Using VASP with LDA, we computed the elastic constant C12, density of states near the Fermi level and minimum optical phonon frequency of 6 crystals of three elements, and the table reports the results.

\begin{tabular}{lrrrr}
\hline
crystal & structure & C12 (GPa) & DOS within 0.2 eV of the Fermi level (states/eV per atom) & min. optical phonon at Γ (cm⁻¹) \\
\hline
ZrHfN2 & P4/mmm & 259 & 0.293 & 180.7 \\
HfTi2Fe & P4/mmm & 85 & 1.070 & 131.3 \\
GePb2C & P-4m2 & 79 & 0.305 & 40.8 \\
Li2AlAg & Heusler & 52 & 0.289 & 145.1 \\
LaSc3B & Pm-3m & 36 & 1.401 & 39.3 \\
Na2MgHg & P6\_3/mmc & 30 & 0.483 & 32.6 \\
\hline
\end{tabular}

- Crystals with a higher elastic constant C12 tend to have a higher minimum optical phonon frequency as well, although the trend is not strict.
- Compared with Li2AlAg, HfTi2Fe has a higher elastic constant C12 (85 GPa versus 52 GPa) but a minimum optical phonon frequency that is lower (131.3 cm⁻¹ versus 145.1 cm⁻¹), contrary to the general tendency.
- The values of the minimum optical phonon frequency span a range between Na2MgHg, at 32.6 cm⁻¹, and ZrHfN2, at 180.7 cm⁻¹.